Below are 13 crystals of space group Fmm2. Their mean nearest-neighbour distance, density and formation energy come from calculations with PET-OMAD-S, run in UPET. The mean atomic mass follows from the formula alone. No calculation of the crystal is needed for it.

| crystal | mean nearest-neighbour distance (Å) | mean atomic mass (u) | density (g/cm³) | formation energy (eV/atom) |
|---|---|---|---|---|
| Si2Ge4SnPb | 2.499 | 84.1 | 5.504 | 0.1545 |
| Cu5PdAs2P2 | 2.307 | 63.6 | 6.540 | 0.0596 |
| Al8Bi2Sb3As3 | 2.554 | 76.5 | 4.660 | -0.1455 |
| Al2GaInSb2As2 | 2.544 | 79.0 | 4.850 | -0.1975 |
| Ga2In2AsP3 | 2.428 | 67.1 | 4.780 | -0.2682 |
| W3Si4Ge2 | 2.603 | 89.9 | 10.750 | -0.2861 |
| Al2Ga2SbAs3 | 2.481 | 67.5 | 4.625 | -0.2908 |
| Zn4Cd2Hg2P4BrCl3 | 2.397 | 74.9 | 5.040 | -0.4077 |
| Al3InAs2P2 | 2.417 | 50.9 | 3.716 | -0.4165 |
| Rb2Ti2Au2PN3 | 2.143 | 73.4 | 5.212 | -0.4499 |
| ZrHf3Ga2 | 2.767 | 127.7 | 11.001 | -0.4604 |
| Zr3WSi2 | 2.671 | 85.6 | 8.165 | -0.6584 |
| Mg2Cd2Te3Se | 2.679 | 91.9 | 4.767 | -0.6638 |

ZrHf3Ga2 has the largest mean nearest-neighbour distance in the table, 2.767 Å. At the other end, Rb2Ti2Au2PN3 has the smallest mean nearest-neighbour distance, 2.143 Å. Most crystals with a larger mean nearest-neighbour distance also have a higher mean atomic mass. This is a tendency, not a strict rule. Al3InAs2P2 and Rb2Ti2Au2PN3 go against this tendency. Al3InAs2P2 has the larger mean nearest-neighbour distance of the two (2.417 Å and 2.143 Å), but its mean atomic mass of 50.9 u is lower than that of Rb2Ti2Au2PN3, which is 73.4 u. These results come from calculations alone. They do not show that all of the crystals can be made, and some have only ever existed on paper.